**The minimum direct gap, maximum zone-centre phonon frequency without LO shift, minimum optical phonon frequency and mean nearest-neighbour distance of crystals that contain zinc from calculation**

For 7 crystals that contain zinc I computed the minimum direct gap, maximum zone-centre phonon frequency without LO shift, minimum optical phonon frequency and mean nearest-neighbour distance with AM05. The calculations were carried out in SIESTA 5.4.2, and the table summarizes the results.

```
crystal             minimum direct gap (eV)  max. phonon at Γ, no LO shift (cm⁻¹)  min. optical phonon at Γ (cm⁻¹)  mean nearest-neighbour distance (Å)
RbZn2BH2O3 (R32)                       4.48                               1700.36                            22.74                               1.6454
Mg2ZnCdO4 (P4/mmm)                     2.19                                549.19                           106.86                               2.2060
Zn6Se5S (P3m1)                         1.62                                339.13                            33.53                               2.4122
MgZn3O4 (P3m1)                         1.36                                595.29                            69.61                               1.9803
MgZnPI (P3m1)                          1.04                                402.93                            62.17                               2.4456
Zn2HgS3 (P3m1)                         0.84                                331.03                            36.89                               2.3772
ZnSiN2 (P3m1)                          0.83                               1004.32                           165.09                               1.7830
```

As a rule, though not without exception, a crystal with a larger mean nearest-neighbour distance has a lower maximum zone-centre phonon frequency without LO shift here. This does not hold for MgZnPI and Zn2HgS3. Although MgZnPI has the larger mean nearest-neighbour distance (2.4456 Å against 2.3772 Å), its maximum zone-centre phonon frequency without LO shift (402.93 cm⁻¹) is higher than that of Zn2HgS3 (331.03 cm⁻¹). Of the crystals in the table, MgZnPI has the largest mean nearest-neighbour distance, 2.4456 Å, and RbZn2BH2O3 has the smallest, 1.6454 Å.